The table below lists the calculated ionisation energy, electron affinity and band gap of 10 films that contain phosphorus. All values were obtained with HSE06 in VASP. The crystal structures used here had been relaxed beforehand with PBEsol.

```
crystal           crystal structure    film  ionisation energy (eV)  electron affinity (eV)  band gap (eV)
Al2PN(11-20)                    R3m   3.4 Å                     6.5                   2.867            3.6
MgZnPI(11-20)                  P3m1   4.3 Å                     6.1                   2.964            3.1
InP(10-10)                 wurtzite   3.6 Å                     5.7                   3.153            2.5
SrCaPBr(110)                 P4/mmm   6.1 Å                     3.9                   2.195            1.7
Al2GaP3(11-20)                 P3m1   9.7 Å                     6.1                   4.435            1.7
Al2AsP(11-20)                   R3m  13.8 Å                     5.9                   4.389            1.6
AlBP2(11-20)                    R3m   8.8 Å                     5.5                   4.348            1.2
BP(110)                 zinc blende  20.8 Å                     5.9                   4.793            1.1
Ga2InAs2P(11-20)               P3m1   6.1 Å                     5.5                   4.555            1.0
Al5As3P2(100)                 I-4m2   5.9 Å                     5.9                   4.989            0.9
```

The electron affinity and the band gap tend to move in opposite directions: a larger electron affinity usually comes with a smaller band gap. Not every pair follows the rule. For MgZnPI(11-20) the electron affinity is 2.964 eV and for SrCaPBr(110) it is 2.195 eV, yet the band gap of MgZnPI(11-20) (3.1 eV) is larger than that of SrCaPBr(110) (1.7 eV). The comparison of Al2GaP3(11-20) with AlBP2(11-20) also runs against the tendency. Although the electron affinity of Al2GaP3(11-20) is larger (4.435 eV against 4.348 eV), its band gap of 1.7 eV is larger than the 1.2 eV found for AlBP2(11-20).